**Films that contain nitrogen: density of states near the Fermi level, work function and surface energy**

We report density of states near the Fermi level, work function and surface energy of 13 films that contain nitrogen, all computed with PBEsol using SIESTA 5.4.2.

<table>
<tr><th>crystal</th><th>crystal structure</th><th>film</th><th>DOS within 0.2 eV of the Fermi level (states/eV per atom)</th><th>work function (eV)</th><th>surface energy (J/m²)</th></tr>
<tr><td>ZrTi4N5(001)</td><td>I4/m</td><td>4.3 Å</td><td>0.39</td><td>2.29</td><td>1.61</td></tr>
<tr><td>RuAsN(100)</td><td>Pmn2_1</td><td>8.5 Å</td><td>0.49</td><td>4.40</td><td>1.72</td></tr>
<tr><td>HfMoN2(11-20)</td><td>P-6m2</td><td>4.5 Å</td><td>0.56</td><td>3.38</td><td>2.00</td></tr>
<tr><td>Ti4CN(100)</td><td>I-4m2</td><td>4.2 Å</td><td>0.78</td><td>3.12</td><td>2.19</td></tr>
<tr><td>TiMoN2(10-10)</td><td>P-3m1</td><td>7.4 Å</td><td>0.57</td><td>4.09</td><td>2.44</td></tr>
<tr><td>Zr2N(001)</td><td>rutile</td><td>6.6 Å</td><td>0.87</td><td>2.58</td><td>2.56</td></tr>
<tr><td>TaN(10-10)</td><td>P-62m</td><td>16.5 Å</td><td>0.24</td><td>4.01</td><td>3.16</td></tr>
<tr><td>Zr4CN3(010)</td><td>C2/m</td><td>8.1 Å</td><td>0.37</td><td>2.46</td><td>3.20</td></tr>
<tr><td>TaMoCN(11-20)</td><td>P3m1</td><td>4.4 Å</td><td>0.43</td><td>3.86</td><td>3.26</td></tr>
<tr><td>Nb2V2CN3(100)</td><td>Imm2</td><td>5.7 Å</td><td>0.71</td><td>3.74</td><td>3.29</td></tr>
<tr><td>NbN(11-20)</td><td>WC type</td><td>8.8 Å</td><td>0.55</td><td>3.74</td><td>3.37</td></tr>
<tr><td>Ta3CN2(010)</td><td>Cm</td><td>4.4 Å</td><td>0.82</td><td>3.87</td><td>3.50</td></tr>
<tr><td>Hf2CN(11-20)</td><td>R-3m</td><td>9.7 Å</td><td>0.37</td><td>3.04</td><td>3.67</td></tr>
</table>

Here the density of states near the Fermi level does not follow the work function in any evident way. The density of states near the Fermi level is highest for Zr2N(001), at 0.87 states/eV per atom, and lowest for TaN(10-10), at 0.24 states/eV per atom. For TaMoCN(11-20) and Ta3CN2(010), the work functions are close (3.86 eV, 3.87 eV), the densities of states near the Fermi level distinctly apart (0.43 states/eV per atom, 0.82 states/eV per atom).